Calculations with PBE in VASP supply the substitution energy, change in volume per atom, maximum gap near the Fermi level and distance to the site's neighbours of the 14 point defects in crystals that contain nitrogen gathered in the following table.

| crystal | crystal structure | defect | substitution energy (eV) | change in volume (%) | max. gap near the Fermi level (eV) | mean distance to neighbours (Å) |
|---|---|---|---|---|---|---|
| MgSiN2 | R-3m | Au-doped, cell of 28 atoms | 6.7 | 4.030 | 2.33 | 2.2921 |
| Na3BN2 | P2_1/c | Hg-doped, cell of 24 atoms | 5.6 | 9.572 | 0.96 | 2.0046 |
| YSc2InN4 | I4/mmm | Sn-doped, cell of 32 atoms | 5.1 | 0.431 | 0.95 | 2.3277 |
| AlN | P6_3/mmc | Ge-doped, cell of 32 atoms | 5.1 | 2.107 | 1.72 | 2.0713 |
| Al5Ga2InN8 | P-42m | Sn-doped, cell of 32 atoms | 4.9 | 3.594 | 1.87 | 2.0915 |
| YAl3N4 | P3m1 | C-doped, cell of 32 atoms | 4.3 | 1.147 | 1.55 | 2.0049 |
| BN | wurtzite | C-doped, cell of 36 atoms | 4.2 | 0.809 | 4.69 | 1.5870 |
| GaN | wurtzite | Mn-doped, cell of 36 atoms | 1.7 | 0.119 | 0.71 | 1.9861 |
| Al3GaIn2N6 | P3m1 | Si-doped, cell of 36 atoms | 1.6 | −0.135 | 0.42 | 1.8265 |
| YScAlN3 | P3m1 | S-doped, cell of 24 atoms | 1.5 | 3.918 | 0.27 | 2.4750 |
| Mg2SiSnN4 | I-4 | Ga-doped, cell of 32 atoms | 0.6 | −1.464 | 2.10 | 1.9807 |
| K2PH4N | Pm | Rb-doped, cell of 32 atoms | 0.0 | 1.956 | 2.01 | 3.4085 |
| Sr2NCl | R-3m | S-doped, cell of 28 atoms | −1.5 | 2.518 | 1.83 | 2.8895 |
| Si2GeSn3N8 | Pm | Nb-doped, cell of 28 atoms | −1.9 | 0.326 | 1.40 | 1.9883 |

Here the change in volume per atom and the maximum gap near the Fermi level appear to vary independently of each other. Defect energies refer to neutral defects, with atoms exchanged with the pure elements.